Using PET-OMat-S in UPET 0.3.1, we computed the density, minimum optical phonon frequency, shear modulus and bulk modulus of 14 crystals that contain palladium. The table summarizes these results.

```
crystal       structure  density (g/cm³)  min. optical phonon at Γ (cm⁻¹)  shear modulus (GPa)  bulk modulus (GPa)
Pd3Pt2Ge2Sn3       P3m1            9.667                               35                    6               80.94
LiPd2Bi          P4/mmm            9.923                               82                   16               84.81
LuPd2            I4/mmm           11.658                              103                   25              109.73
Cu2Ag3PdSn2          Pm            9.560                               53                   26               93.14
Mn2CoPdSb2          R3m            7.888                               80                   39              105.77
MnAlNiPd           P4mm            7.623                              125                   46              142.96
CoPd3B4              Pm            8.754                               95                   57              206.80
MnFe2CoPd2         P2/m            8.980                               69                   57              157.84
LiFePd2O4          C2/m            6.248                              103                   61              105.12
Ti2V2PdSi3         Pmmm            5.800                              106                   62              156.42
FePd3              Cmmm           10.619                               47                   62              105.43
Pd3Pt3Si2          Pmmm           13.553                              −98                   70              198.06
CoPdB2            I-4m2            8.416                              103                   74              233.65
FeNiPdPt           P2/m           13.144                               49                   98              234.86
```

At 125 cm⁻¹, MnAlNiPd shows the highest minimum optical phonon frequency of the set. Pd3Pt3Si2 shows the lowest, with −98 cm⁻¹. A higher minimum optical phonon frequency usually goes with a lower density in this set.

LuPd2 and MnFe2CoPd2 run against this trend. LuPd2 has the higher minimum optical phonon frequency (103 cm⁻¹ against 69 cm⁻¹). Yet its density is higher (11.658 g/cm³ against 8.980 g/cm³). For the 3 crystals that contain platinum, the minimum optical phonon frequency averages −5 cm⁻¹. For the others, it averages 88 cm⁻¹. We report imaginary phonon frequencies as negative numbers in the table. Any such entry marks the structure as unstable in its present form. Such calculations leave open whether each of these crystals can be made. Some are so far known only on paper.